A table of net spin moment per atom and density of states near the Fermi level for crystals of three elements

Using PBE in FLEUR, we calculated the net spin moment per atom and density of states near the Fermi level of 13 crystals of three elements, and the results are listed below. Before these calculations, the crystal structures were relaxed with LDA.

| crystal | structure | net moment per atom (μB) | DOS within 0.2 eV of the Fermi level (states/eV per atom) |
|---|---|---|---|
| MnSiSb2 | P3m1 | 0.834 | 0.48 |
| CrCo2Si | Heusler | 1.000 | 0.51 |
| LiFeS2 | P-3m1 | 0.249 | 0.84 |
| FeCo2Si | Heusler | 1.298 | 0.87 |
| ZnNiPd2 | Pmm2 | 0.073 | 0.94 |
| CdNiPd2 | Pmm2 | 0.080 | 0.94 |
| Fe4Co3Pd | Im-3m | 2.066 | 1.01 |
| Co2Ni2Cu | R3m | 0.854 | 1.02 |
| FeNi2Pt | Pmmm | 1.079 | 1.02 |
| Co5Ni2Pt3 | P2/m | 1.117 | 1.10 |
| Mn2CoPd | Pmmm | 1.518 | 1.46 |
| GaInCo4 | P-6m2 | 0.641 | 1.66 |
| InTlCo4 | P-6m2 | 0.712 | 1.76 |

The table spans density of states near the Fermi level values from 0.48 states/eV per atom for MnSiSb2 up to 1.76 states/eV per atom for InTlCo4. No clear pattern connects density of states near the Fermi level with net spin moment per atom across the table.

The density of states near the Fermi level of Fe4Co3Pd is 1.01 states/eV per atom, almost the same as the 1.02 states/eV per atom of Co2Ni2Cu. Their net spin moment per atom values are clearly apart, though, at 2.066 μB and 0.854 μB. Splitting the table, the 3 entries that contain silicon come out at a mean density of states near the Fermi level of 0.62 states/eV per atom, compared with 1.18 states/eV per atom for the remainder.